The table below lists the volume per atom and net spin moment per atom of 14 crystals that contain bismuth, calculated with PBE+U in VASP 6.6.1.

\begin{tabular}{lrrr}
\hline
crystal & structure & volume per atom (Å³) & net moment per atom (μB) \\
\hline
SrFe2Bi2O7 & R32 & 18.54 & 0.00 \\
NiBi3O6 & P31c & 16.35 & 0.30 \\
Na4VBiO6 & C2/c & 12.74 & 0.00 \\
Ni6BiPO12 & F-43m & 10.74 & 0.50 \\
Cr2Al2Bi2O9 & Pbam & 13.17 & 0.00 \\
Ba2GdBiO6 & Fm-3m & 16.83 & 0.70 \\
TiNiBiO5 & P-1 & 13.97 & 0.12 \\
Mn2BiSb3O8 & Ama2 & 17.44 & 0.00 \\
Cr2MoBiO8 & C2/m & 12.72 & 0.42 \\
Li2Ni2BiO6 & C222\_1 & 11.35 & 0.27 \\
Ni2Bi3O7 & Cmc2\_1 & 13.73 & 0.00 \\
Fe2Bi3O7 & Cc & 14.36 & 0.08 \\
LiNi2BiO4 & C2/m & 13.38 & 0.25 \\
Ca3CoBiO6 & R-3c & 12.87 & 0.00 \\
\hline
\end{tabular}

The net spin moment per atom does not appear to follow the volume per atom in any consistent way here. Although the volume per atom of Na4VBiO6 (12.74 Å³) is close to that of Cr2MoBiO8 (12.72 Å³), their net spin moment per atom differs markedly: 0.00 μB against 0.42 μB.